The following values of the volume per atom, minimum direct gap and density refer to 15 crystals that contain gallium and were obtained from RPBE calculations performed with GPAW.

```
crystal    structure  volume per atom (Å³)  minimum direct gap (eV)  density (g/cm³)
LuYGaN3         Imm2                 13.14                      1.3              7.9
LuAlGaN3        Imm2                 11.04                      1.3              7.9
GaInN2          R-3m                 11.58                      0.5              7.6
AlGaIn2O6      P-6m2                 11.98                      1.8              5.9
GaN         wurtzite                 12.41                      1.5              5.6
AlGaCu2O4      P-3m1                 11.26                      1.7              5.3
AlGa2N3        I-4m2                 11.91                      2.0              4.8
Y2GaN3          P3m1                 16.67                      1.2              4.8
GaAlN2        Pmn2_1                 11.63                      2.5              4.5
AlGa2As3       I-4m2                 24.48                      0.6              4.4
GaAlAs2        P-4m2                 24.39                      0.8              4.2
AlGa2As2P       Imm2                 23.48                      1.0              4.1
Al2GaAs3        P3m1                 24.29                      0.9              4.0
Sc2GaN3         P3m1                 14.11                      2.2              4.0
GaP             R-3m                 22.00                      1.1              3.8
```

Crystals with a higher density tend, on the whole, to have a smaller volume per atom. An exception is LuYGaN3 compared with AlGaCu2O4: its density is higher, 7.9 g/cm³ against 5.3 g/cm³, yet its volume per atom, 13.14 Å³, is larger than the 11.26 Å³ of AlGaCu2O4. Although LuYGaN3 has the larger volume per atom, it is the denser of the two, because its atoms are heavier on average: 62.60 u against 35.97 u for AlGaCu2O4.

Whether each of these crystals can actually be synthesized is not shown by such calculations. Some are known only as hypothetical structures.